Calculated density, electron–phonon coupling constant and basal-plane phonon-limited resistivity at 300 K of crystals of space group P-3m1 that contain tungsten

In the following table I have gathered the density, electron–phonon coupling constant and basal-plane phonon-limited resistivity at 300 K of 7 crystals of space group P-3m1 that contain tungsten, which were obtained from r2SCAN calculations carried out in the unnamed plane-wave code. Unlike the other columns, the mean atomic mass was not calculated but taken from the formula of each crystal.

```
crystal  density (g/cm³)  mean atomic mass (u)  electron–phonon coupling λ  basal-plane phonon-limited resistivity at 300 K (μΩ cm)
VWC2                10.8                  64.7                         0.7                                                     31.9
WMo3N4              10.9                  66.0                         0.7                                                     13.1
TiAlWC               8.4                  67.7                         0.3                                                     14.3
WMoC2               12.0                  76.0                         0.5                                                     29.6
W2Mo                16.2                 154.5                         0.3                                                      5.2
Ta2W                17.6                 181.9                         0.6                                                     13.2
TaW2                18.5                 182.9                         0.2                                                      4.3
```

At 31.9 μΩ cm, the basal-plane phonon-limited resistivity at 300 K of VWC2 is the highest in the table, whereas TaW2 has the lowest basal-plane phonon-limited resistivity at 300 K, with 4.3 μΩ cm. There is a tendency in the table for a higher basal-plane phonon-limited resistivity at 300 K to go together with a lower mean atomic mass, even if not every crystal fits it.

WMoC2 does not follow this trend, however: its basal-plane phonon-limited resistivity at 300 K is higher than that of WMo3N4 (29.6 μΩ cm against 13.1 μΩ cm), yet its mean atomic mass, 76.0 u, is higher than the 66.0 u of WMo3N4. In terms of basal-plane phonon-limited resistivity at 300 K, WMo3N4 and Ta2W are almost the same (13.1 μΩ cm against 13.2 μΩ cm), whereas their mean atomic mass is clearly different (66.0 u against 181.9 u).